Minimum direct gap and effective electron mass of crystals of space group Pm

The table below lists the minimum direct gap and effective electron mass of 7 crystals of space group Pm, as calculated with r2SCAN in VASP 6.6.1.

```
crystal     minimum direct gap (eV)  electron mass (mₑ)
MgZn2CdO4                       1.2               0.216
LaLuAl2O6                       2.8               0.567
Hf2SiPbO8                       2.0               0.479
TiSn2Pb3O9                      2.6               0.450
Sc3InO6                         3.3               0.525
Zr3SiGe2N8                      2.4               0.560
Sc4GaIn3N8                      1.7               0.261
```

- The effective electron mass and the minimum direct gap rise together in most cases, though not in every pair of crystals.
- LaLuAl2O6 departs from this tendency. Its effective electron mass is larger than that of Sc3InO6 (0.567 mₑ against 0.525 mₑ), yet its minimum direct gap is smaller (2.8 eV against 3.3 eV).
- LaLuAl2O6 stands at the upper end of the range, with an effective electron mass of 0.567 mₑ, and MgZn2CdO4 at the lower end, with 0.216 mₑ.